**Crystals of space group F-43m, formation energy, lattice parameter a, band gap and density**

Calculated formation energy, lattice parameter a, band gap and density for 8 crystals of space group F-43m (mBEEF, VASP).

```
crystal	formation energy (eV/atom)	a (Å)	band gap (eV)	density (g/cm³)
ZrSiO4	-3.347	8.21	5.16	2.2
HfSiO4	-3.389	8.14	5.12	3.3
BaSrZrPdO6	-2.669	8.13	1.74	6.4
TiSiO4	-3.198	7.85	4.64	1.9
HfTlIrRu	-0.332	6.43	0.00	16.9
TiNbMo2	-0.059	6.34	0.00	8.7
NbWMo2	-0.079	6.33	0.00	12.3
HfAlIrRu	-1.101	6.19	0.26	13.9
```

In crystals whose density is higher, the band gap is mostly smaller. Compare HfAlIrRu with TiNbMo2: HfAlIrRu has the higher density (13.9 g/cm³ against 8.7 g/cm³) but the larger band gap (0.26 eV against 0.00 eV).

In the series TiSiO4 1.9 g/cm³, ZrSiO4 2.2 g/cm³, HfSiO4 3.3 g/cm³, where a single element is exchanged down its group, each step increases the density. For the 4 entries that contain oxygen, the mean density comes to 3.5 g/cm³, against 12.9 g/cm³ for the others.